# The band gap, effective hole mass and effective electron mass of crystals that contain magnesium, as calculated

The table below gives the band gap, effective hole mass and effective electron mass of 6 crystals that contain magnesium, as calculated with vdW-DF3-opt1 in Quantum ESPRESSO. Before these calculations, the structures were relaxed with HSE06.

| crystal | band gap (eV) | hole mass (mₑ) | electron mass (mₑ) |
|---|---|---|---|
| MgCd3Se4 (P-43m) | 0.9 | 0.241 | 0.092 |
| Mg3CdSe4 (P-43m) | 1.9 | 0.426 | 0.164 |
| MgSe (zinc blende) | 2.6 | 0.510 | 0.190 |
| MgCd4Te5 (R3m) | 0.7 | 0.179 | 0.069 |
| MgTiO3 (R3c) | 3.6 | 1.904 | 1.854 |
| MgCdSe2 (P-4m2) | 1.4 | 0.334 | 0.132 |

When the crystals are sorted by effective electron mass, they stand in exactly the same order as when sorted by band gap, without exception. Of all crystals listed, MgTiO3 has the largest effective electron mass, at 1.854 mₑ, and MgCd4Te5 the smallest, at 0.069 mₑ.